For 12 crystals with the rock-salt structure, the density and mean nearest-neighbour distance come from calculations with TPSS in VASP 6.6.1. The table collects them. The mean atomic mass column is not computed. It is fixed by the chemical formula.

| crystal | density (g/cm³) | mean atomic mass (u) | mean nearest-neighbour distance (Å) |
|---|---|---|---|
| SrO | 4.9 | 51.81 | 2.591 |
| BaSe | 4.9 | 108.15 | 3.325 |
| ZnSe | 6.3 | 72.18 | 2.664 |
| PbSe | 8.0 | 143.09 | 3.099 |
| SnTe | 6.3 | 123.16 | 3.194 |
| KH | 1.4 | 20.05 | 2.843 |
| YSe | 5.8 | 83.94 | 2.879 |
| LiH | 0.9 | 3.97 | 1.961 |
| YO | 6.3 | 52.45 | 2.399 |
| ZrSe | 6.9 | 85.10 | 2.738 |
| YS | 4.8 | 60.48 | 2.761 |
| YBi | 7.9 | 148.94 | 3.154 |

Of all crystals in the table, BaSe has the largest mean nearest-neighbour distance and LiH the smallest. The mean atomic mass and the mean nearest-neighbour distance tend to rise together. A higher mean atomic mass usually comes with a larger mean nearest-neighbour distance. An exception to the trend: ZnSe has a higher mean atomic mass than KH (72.18 u against 20.05 u), but a smaller mean nearest-neighbour distance (2.664 Å against 2.843 Å). The series YO 2.399 Å, YS 2.761 Å, YSe 2.879 Å replaces one element by the next one down its group. The mean nearest-neighbour distance increases at every step.